Mean nearest-neighbour distance, maximum zone-centre phonon frequency without LO shift, Fermi velocity and minimum optical phonon frequency computed for crystals of three elements

We calculated the mean nearest-neighbour distance, maximum zone-centre phonon frequency without LO shift, Fermi velocity and minimum optical phonon frequency of 10 crystals of three elements with PBEsol, using VASP. The results are listed below.

```
crystal	structure	mean nearest-neighbour distance (Å)	max. phonon at Γ, no LO shift (cm⁻¹)	mean Fermi velocity (×10⁵ m/s)	min. optical phonon at Γ (cm⁻¹)
VMoN2	Imm2	2.10	640.8	4.09	272
VMoC2	P-3m1	2.13	691.3	3.12	198
Co2SeS	P-6m2	2.34	265.2	2.77	92
BeSnSe2	R-3m	2.62	296.0	5.44	-103
CoRuMo2	P4/mmm	2.63	254.0	4.61	144
LiGa2Ag	Heusler	2.73	298.3	11.68	123
Al2SbAs	P4/mmm	2.75	276.0	6.46	-50
AuPd2Bi	Heusler	2.84	135.1	7.80	101
MgHgSb	half-Heusler	2.95	142.4	7.10	95
YAg2Sn	Heusler	2.99	156.4	8.29	94
```

There is a tendency for the Fermi velocity to be higher when the mean nearest-neighbour distance is larger. The tendency does not hold for MgHgSb and LiGa2Ag. Although MgHgSb has a larger mean nearest-neighbour distance (2.95 Å against 2.73 Å), its Fermi velocity of 7.10 ×10⁵ m/s is lower than the 11.68 ×10⁵ m/s of LiGa2Ag. Co2SeS and VMoN2 also go against the tendency. With 2.34 Å, Co2SeS has a larger mean nearest-neighbour distance than VMoN2 with 2.10 Å. Its Fermi velocity is nevertheless lower: 2.77 ×10⁵ m/s against 4.09 ×10⁵ m/s. With a mean nearest-neighbour distance of 2.73 Å for LiGa2Ag and 2.75 Å for Al2SbAs, the two are close, yet their Fermi velocities differ: 11.68 ×10⁵ m/s against 6.46 ×10⁵ m/s.

The table lists imaginary phonon frequencies as negative numbers. Where one appears, the structure is not stable in this form.